Table of density of states near the Fermi level, work function and mean nearest-neighbour distance for films with (100) faces that contain copper

Calculations with r2SCAN in the unnamed code give the density of states near the Fermi level, work function and mean nearest-neighbour distance of the 8 films with (100) faces that contain copper shown in the table.

| crystal | crystal structure | film | DOS within 0.2 eV of the Fermi level (states/eV per atom) | work function (eV) | mean nearest-neighbour distance (Å) |
|---|---|---|---|---|---|
| NiCuAg4Sn2(100) | – | 9 Å, Cu at the surface | 0.411 | 4.6 | 2.764 |
| Cu2AgSn(100) | – | 9 Å, Sn at the surface | 0.289 | 4.5 | 2.653 |
| In4CuAg(100) | I422 | 10.2 Å | 0.415 | 4.1 | 2.735 |
| AlCu(100) | – | 9 Å, Al at the surface | 0.326 | 4.0 | 2.451 |
| YCu2Si2(100) | I4/mmm | 3.9 Å | 0.333 | 4.0 | 2.451 |
| LaCu2Si2(100) | I4/mmm | 4.2 Å | 0.382 | 3.7 | 2.467 |
| Ba2Cu3O5(100) | Cmmm | 5.9 Å | 0.263 | 3.5 | 2.023 |
| Ca2CuO3(100) | Immm | 9.7 Å | 0.207 | 3.1 | 2.011 |

The mean nearest-neighbour distance and the density of states near the Fermi level tend to rise together: where the mean nearest-neighbour distance is larger, the density of states near the Fermi level is usually higher too. An exception: Cu2AgSn(100) has a larger mean nearest-neighbour distance than YCu2Si2(100) (2.653 Å and 2.451 Å), but the density of states near the Fermi level of Cu2AgSn(100), 0.289 states/eV per atom, is lower than that of YCu2Si2(100), 0.333 states/eV per atom.